### Table of Fermi velocity, net spin moment per atom and density of states near the Fermi level for crystals of two elements

This table records the Fermi velocity, net spin moment per atom and density of states near the Fermi level calculated for 10 crystals of two elements. FLEUR was used with PW91 throughout. The crystal structures had been relaxed with PBE before these calculations. Unlike the other columns, the mean atomic mass followed directly from the chemical formula.

| crystal | structure | mean Fermi velocity (×10⁵ m/s) | net moment per atom (μB) | DOS within 0.2 eV of the Fermi level (states/eV per atom) | mean atomic mass (u) |
|---|---|---|---|---|---|
| FeCo2 | CdI2 type | 3.106 | 1.94 | 0.98 | 58 |
| FeCo3 | Cu3Au type | 3.105 | 1.84 | 1.03 | 58 |
| Co3Cu | Cu3Au type | 3.002 | 1.29 | 1.09 | 60 |
| Co3Pd | R-3m | 2.864 | 1.35 | 1.16 | 71 |
| Co2Ag | CdI2 type | 4.202 | 1.12 | 0.68 | 75 |
| CoRh | WC type | 3.471 | 1.21 | 1.16 | 81 |
| FePd2 | P-3m1 | 4.255 | 1.22 | 0.80 | 90 |
| FePd3 | Cu3Au type | 2.841 | 1.06 | 0.84 | 94 |
| FePt3 | Cu3Au type | 3.033 | 1.05 | 1.08 | 160 |
| FeAu3 | C2/m | 3.891 | 0.77 | 0.72 | 162 |

The net spin moment per atom ranged from 0.77 μB for FeAu3 to 1.94 μB for FeCo2. In most cases, a larger net spin moment per atom went with a lower mean atomic mass. The tendency did not hold for FePd2 and Co2Ag. FePd2 had a net spin moment per atom of 1.22 μB and a mean atomic mass of 90 u, while Co2Ag had 1.12 μB and 75 u, so the larger net spin moment per atom came with the higher mean atomic mass. For FePd3 the net spin moment per atom was 1.06 μB and the mean atomic mass 94 u. For FePt3 the net spin moment per atom was almost the same, 1.05 μB, while the mean atomic mass was clearly different, 160 u.